Here we summarize LDA calculations in Quantum ESPRESSO 7.5 of the net spin moments per atom for 11 crystals that contain copper. Only the mean atomic mass is not a calculated result. It is obtained from the chemical formula.

| crystal | structure | net moment per atom (μB) | mean atomic mass (u) |
|---|---|---|---|
| Fe7CuC2 | P4/mmm | 1.3 | 47.8 |
| Co2Ni2Cu | R3m | 0.8 | 59.8 |
| CrCuSe2 | R3m | 0.7 | 68.4 |
| CoCu3 | Cmmm | 0.3 | 62.4 |
| Co2Cu11Ag3 | P3m1 | 0.2 | 71.3 |
| Ni7CuC2 | P4/mmm | 0.2 | 49.8 |
| Al7CoCu4Ir4 | Cmm2 | 0.1 | 79.4 |
| Mg4CdCuO6 | P2/m | 0.1 | 30.8 |
| Cu4O3 | I4_1/amd | 0.0 | 43.2 |
| GaIn4CuO8 | F-43m | 0.0 | 51.5 |
| MnNi2Cu | Cmmm | 0.0 | 59.0 |

Taking only the 3 crystals that contain oxygen, the mean net spin moment per atom is 0.0 μB. The remaining crystals average 0.5 μB. Knowing the net spin moment per atom of a crystal here tells you little about its mean atomic mass.